The table below lists the lattice parameter a, minimum optical phonon frequency, density and maximum zone-centre phonon frequency without LO shift of 7 crystals of space group P6/mmm that contain copper, calculated at the PBEsol level with the unnamed plane-wave code.

| crystal | a (Å) | min. optical phonon at Γ (cm⁻¹) | density (g/cm³) | max. phonon at Γ, no LO shift (cm⁻¹) |
|---|---|---|---|---|
| LaCu2 | 4.27 | 122 | 7.449 | 191 |
| TaCu2 | 4.21 | 102 | 12.798 | 260 |
| Ta4Cu3 | 4.89 | 85 | 14.576 | 300 |
| ThCu2H2 | 4.24 | 83 | 10.103 | 968 |
| SrCu5 | 5.18 | 83 | 7.324 | 256 |
| Cu2Mo | 4.19 | 82 | 9.805 | 259 |
| TiCu2 | 4.20 | 81 | 7.588 | 249 |

For density, the extremes are Ta4Cu3 at 14.576 g/cm³ and SrCu5 at 7.324 g/cm³, the former being the highest and the latter the lowest in the table. The data suggest that the maximum zone-centre phonon frequency without LO shift is generally higher for crystals with a higher density. LaCu2 and SrCu5 are an exception: the density of LaCu2 is higher (7.449 g/cm³ against 7.324 g/cm³), but its maximum zone-centre phonon frequency without LO shift of 191 cm⁻¹ is lower than that of SrCu5 (256 cm⁻¹).